**Table of Debye temperature, shear modulus, maximum zone-centre phonon frequency without LO shift and elastic constant C44 for crystals of space group I-4**

The table lists the Debye temperature, shear modulus, maximum zone-centre phonon frequency without LO shift and elastic constant C44 of 15 crystals of space group I-4, calculated with MACE-MPA-0 in MACE 0.3.16.

| crystal | elastic Debye temperature (K) | shear modulus (GPa) | max. phonon at Γ, no LO shift (cm⁻¹) | C44 (GPa) |
|---|---|---|---|---|
| SiGe5N8 | 629.43 | 95.36 | 830.8 | 130 |
| HfGe2SnO8 | 472.60 | 71.77 | 740.9 | 48 |
| ScZn2PN4 | 557.43 | 67.67 | 795.0 | 84 |
| AgSiBO4 | 494.72 | 48.58 | 1014.7 | 42 |
| BAsO4 | 495.35 | 41.08 | 913.9 | 49 |
| Zn4SiSnO8 | 373.32 | 33.67 | 808.6 | 47 |
| InB4Sb4P | 294.09 | 32.36 | 431.3 | 40 |
| BeSeO4 | 420.15 | 28.99 | 844.8 | 35 |
| In5SbP4 | 250.80 | 25.32 | 315.4 | 35 |
| Li2GaInS4 | 314.57 | 21.79 | 368.8 | 33 |
| Cu4SiGeO8 | 314.67 | 21.78 | 749.2 | 35 |
| CdCuAgSiS4 | 259.05 | 19.76 | 459.1 | 25 |
| BeCd4Se5 | 199.63 | 16.88 | 419.8 | 24 |
| VBeAg2Se4 | 199.96 | 15.24 | 392.8 | 19 |
| AlPSe4 | 186.24 | 10.81 | 364.3 | 16 |

AgSiBO4 has the highest maximum zone-centre phonon frequency without LO shift (1014.7 cm⁻¹) and In5SbP4 the lowest maximum zone-centre phonon frequency without LO shift (315.4 cm⁻¹). Across the table, a higher Debye temperature and a higher maximum zone-centre phonon frequency without LO shift generally occur together.

Compared with AgSiBO4, SiGe5N8 has a higher Debye temperature (629.43 K versus 494.72 K) and yet a lower maximum zone-centre phonon frequency without LO shift (830.8 cm⁻¹ versus 1014.7 cm⁻¹). Grouping the crystals by whether they contain oxygen gives a mean maximum zone-centre phonon frequency without LO shift of 845.4 cm⁻¹ for the 6 that do and 486.4 cm⁻¹ for the others. Li2GaInS4 and Cu4SiGeO8 nearly match in Debye temperature (314.57 K, 314.67 K) but not in maximum zone-centre phonon frequency without LO shift (368.8 cm⁻¹, 749.2 cm⁻¹).